The rows hold 14 point defects in crystals that contain nickel. Their density of states near the Fermi level and maximum atomic spin moment are calculated values, obtained with r2SCAN in the unnamed plane-wave code. PBEsol was used for the relaxation that preceded these calculations.

```
crystal     crystal structure                                                defect  DOS within 0.4 eV of the Fermi level (states/eV per atom)  max. spin moment of an atom (μB)
MnFeCo2Ni4               Pmm2                                                25% Cu                                                      0.656                               3.5
AlCoNiCu                I-4m2                   Co-on-Al antisite, cell of 32 atoms                                                      0.730                               1.9
Fe7Co4Ni3              P4/mmm                                              7.14% Cu                                                      0.695                               3.1
Mn3AlNi4                Im-3m                   Mn-on-Ni antisite, cell of 32 atoms                                                      0.574                               3.7
FeNi                   P4/mmm                          Ni vacancy, cell of 31 atoms                                                      0.595                               2.9
Ni5Pd                    C2/m                            Co-doped, cell of 36 atoms                                                      1.108                               2.0
TiCdNi                  P-62m                          Ti vacancy, cell of 26 atoms                                                      0.797                               0.5
CoNi4Ru3                 P2/m                            Cu-doped, cell of 32 atoms                                                      1.146                               2.1
ZnFe2Ni3               P4/mmm                                              16.7% Pt                                                      0.576                               3.0
In2Ni6BiSb               Pmm2                                              8.33% Mn                                                      0.548                               3.2
Co3Ni4Sn4                P3m1                                              6.25% Fe                                                      0.634                               3.0
MnFe3Ni12              P4/mmm                                              8.33% Co                                                      0.569                               3.4
FeCoNi6                P4/mmm  Ni vacancy (next to 4 Co and 8 Ni), cell of 31 atoms                                                      0.840                               3.1
MnNi                CsCl type                            Ag-doped, cell of 32 atoms                                                      0.500                               3.7
```

Where the maximum atomic spin moment is larger, the density of states near the Fermi level is mostly lower. Compare the Ni vacancy in FeCoNi6 with the Ni vacancy in FeNi. The maximum atomic spin moment is 3.1 μB for the Ni vacancy in FeCoNi6 and 2.9 μB for the Ni vacancy in FeNi. The density of states near the Fermi level is 0.840 states/eV per atom and 0.595 states/eV per atom. So the Ni vacancy in FeCoNi6 has the larger maximum atomic spin moment and yet the higher density of states near the Fermi level. Of the crystals, 4 contain manganese. Their mean maximum atomic spin moment is 3.6 μB, against 2.5 μB for the others.